### Calculated density and minimum optical phonon frequency of crystals that contain tantalum

Using SevenNet with SevenNet-l3i5, the density and minimum optical phonon frequency were computed for 12 crystals that contain tantalum. The table below summarises the results.

```
crystal,density (g/cm³),min. optical phonon at Γ (cm⁻¹)
TaReSb2O8 (I-4),7.856,-101.0
TaSi2C3 (P3m1),6.460,45.4
ScTaPb2Se6 (Fm-3m),6.737,-90.7
Ta5Al2C3 (R-3m),11.919,39.5
ScTaGe2O6 (P4/mmm),5.969,-306.1
TaPb2BiO6 (Pmm2),8.519,-132.8
TiTa3NbC5 (R3m),11.140,73.5
TaCoSi (half-Heusler),9.824,212.4
HfTa3NbC5 (I4mm),12.568,75.7
TaNbVN3 (P3m1),10.042,57.8
LaLuTa2O8 (P2),8.373,39.4
KTaO3 (cubic perovskite),6.786,-59.7
```

The table showed a tendency for the density to be higher in crystals where the minimum optical phonon frequency was higher. Compared with TaPb2BiO6, TaSi2C3 had a higher minimum optical phonon frequency, 45.4 cm⁻¹ against -132.8 cm⁻¹, and yet a lower density, 6.460 g/cm³ against 8.519 g/cm³, contrary to the tendency. Averaged over the 3 crystals that contain niobium, the density was 11.250 g/cm³, and over the remaining ones 8.049 g/cm³.

Negative entries in the phonon table marked imaginary frequencies. Where one appeared, the structure was not stable in the form that had been computed.